## Young's modulus, longitudinal speed of sound and mean nearest-neighbour distance across crystals of space group I4/mmm

This table covers 12 crystals of space group I4/mmm. Its columns give the Young's modulus, longitudinal speed of sound and mean nearest-neighbour distance, computed with PBEsol using the unnamed plane-wave code.

| crystal | Young's modulus (GPa) | longitudinal speed of sound (km/s) | mean nearest-neighbour distance (Å) |
|---|---|---|---|
| WSi2 | 468 | 7.09 | 2.59 |
| Mg4Bi2O | 67 | 3.84 | 2.41 |
| Ti3MoC4 | 523 | 9.85 | 2.14 |
| TiCo2Si2 | 252 | 7.43 | 2.32 |
| CuPdSn | 104 | 4.34 | 2.64 |
| AlCu8 | 151 | 5.27 | 2.52 |
| TaPd8 | 205 | 4.95 | 2.71 |
| KCuO | 39 | 3.99 | 2.10 |
| Hf2WC3 | 489 | 6.32 | 2.21 |
| MoSi2 | 444 | 8.64 | 2.59 |
| CrRe2MoO12 | 299 | 8.20 | 1.83 |
| Sc2Ga4FeGe2 | 122 | 5.07 | 2.54 |

The Young's modulus and the longitudinal speed of sound tend to move together. A higher Young's modulus usually comes with a higher longitudinal speed of sound. There can be exceptions. Compare Hf2WC3 with CrRe2MoO12. The Young's modulus is 489 GPa for Hf2WC3 and 299 GPa for CrRe2MoO12. The longitudinal speed of sound is 6.32 km/s for Hf2WC3 and 8.20 km/s for CrRe2MoO12. So here the trend breaks, since the longitudinal speed of sound of Hf2WC3 is lower.

In the table, Ti3MoC4 has the highest Young's modulus. That value is 523 GPa. At the other end sits KCuO, with 39 GPa. 3 of the crystals contain copper. Their average Young's modulus comes to 98 GPa. The other crystals average 319 GPa.